This table lists the density, mean nearest-neighbour distance and minimum direct gap of 9 crystals of three elements. All values were calculated with HSEsol in VASP.

```
crystal,density (g/cm³),mean nearest-neighbour distance (Å),minimum direct gap (eV)
LiGaS2 (I-42d),3.00,2.301,4.262
KMgF3 (cubic perovskite),3.23,2.142,9.861
CsNa2P (Heusler),3.31,3.245,1.689
CsNa2As (Heusler),3.79,3.306,1.271
CsNa2Sb (Heusler),3.94,3.453,1.420
CsNa2Bi (Heusler),4.84,3.510,0.604
Zn3CdSe4 (P-4m2),5.49,2.466,2.003
ZnBeTe2 (Pmc2_1),5.52,2.476,2.652
TiNiGe (half-Heusler),6.94,2.406,1.851
```

In most cases a larger mean nearest-neighbour distance goes with a smaller minimum direct gap. ZnBeTe2 and TiNiGe break the pattern. ZnBeTe2 has the larger mean nearest-neighbour distance, at 2.476 Å against 2.406 Å. Its minimum direct gap, 2.652 eV, is larger than the 1.851 eV of TiNiGe. CsNa2Bi has the largest mean nearest-neighbour distance in the table, at 3.510 Å. KMgF3 has the smallest mean nearest-neighbour distance, at 2.142 Å. In the series CsNa2P 3.245 Å, CsNa2As 3.306 Å, CsNa2Sb 3.453 Å, CsNa2Bi 3.510 Å, one element moves down its group. The mean nearest-neighbour distance goes up every time.